## Computed minimum direct gap and electron affinity of selected films with (11-20) faces

This table contains 17 films with (11-20) faces together with their minimum direct gap and electron affinity, each calculated with PBE as implemented in SIESTA 5.4.2. The calculations used crystal structures that had been relaxed with r2SCAN.

```
crystal          crystal structure              film  minimum direct gap (eV)  electron affinity (eV)
AlInP2(11-20)                  R3m             8.0 Å                     1.69                   3.928
ZnCdSeS(11-20)                 R3m             6.0 Å                     2.07                   3.771
Zn5Te4Se(11-20)                R3m             6.4 Å                     2.08                   3.471
Si3Sn(11-20)                  P3m1  10.0 Å, H-capped                     1.63                   3.344
SnPbSe2(11-20)                R-3m             4.3 Å                     1.47                   3.229
Zn2SeS(11-20)                 P3m1             7.8 Å                     2.78                   3.123
BaCd2P2(11-20)               P-3m1             6.7 Å                     0.62                   2.857
ScAlO3(11-20)                  R3c             5.1 Å                     3.57                   2.714
NaLuS2(11-20)                 R-3m             5.8 Å                     1.72                   2.546
KNO3(11-20)                    R3m             5.5 Å                     3.31                   2.477
CsGeCl3(11-20)                 R3m             3.9 Å                     3.49                   1.988
KYS2(11-20)                   R-3m             8.1 Å                     2.47                   1.865
K2PtC2(11-20)                P-3m1             7.8 Å                     0.45                   1.805
Na2PtC2(11-20)               P-3m1             4.5 Å                     0.92                   1.655
Ba2PCl(11-20)                 R-3m             6.9 Å                     0.65                   1.611
LaY3O6(11-20)                 P3m1             7.4 Å                     3.28                   0.823
Rb2PdC2(11-20)               P-3m1            10.7 Å                     1.51                   0.464
```

The data give no indication of a systematic dependence of the minimum direct gap on the electron affinity.